The table lists the elastic constant C44, lattice parameter a, degree of spin polarisation near the Fermi level and maximum atomic spin moment of 14 crystals with the Heusler structure. All values were calculated with PBE in VASP.

```
crystal  C44 (GPa)  a (Å)  degree of spin polarisation (%)  max. spin moment of an atom (μB)
Li2MnSn      53.19   6.43                             43.8                               4.0
MnAg2Sn      37.93   6.70                             34.7                               4.0
MnTlNi2      60.99   6.14                             33.4                               3.7
MnNi2Si      68.52   5.70                             28.8                               3.3
TiMnCo2     105.94   5.84                             59.7                               3.1
MnCo2Si     144.45   5.63                             99.8                               3.0
CdFeCo2      79.60   5.97                             60.1                               2.8
MnGaCo2     143.21   5.72                             67.9                               2.7
MgFeCo2      97.69   5.81                             51.5                               2.6
TiAl2Pt      76.53   6.24                             64.3                               1.4
Ta2CoMo      89.25   6.31                             47.7                               1.0
TiAl2Ni      34.69   6.10                             12.2                               0.7
AlFe2W      130.48   5.85                             89.8                               0.5
AlFe2Mo     113.84   5.84                             85.0                               0.5
```

Where the elastic constant C44 is higher, the degree of spin polarisation near the Fermi level is mostly higher too. MgFeCo2 does not fit this pattern when set beside TiAl2Pt. Its elastic constant C44 is higher, 97.69 GPa against 76.53 GPa. Its degree of spin polarisation near the Fermi level is lower, 51.5 % against 64.3 %. The highest elastic constant C44 in the table belongs to MnCo2Si, with 144.45 GPa. The lowest belongs to TiAl2Ni, with 34.69 GPa. Split the table into the 3 crystals that contain nickel and the others. The mean elastic constant C44 is 54.73 GPa in the first group. It is 97.46 GPa in the second.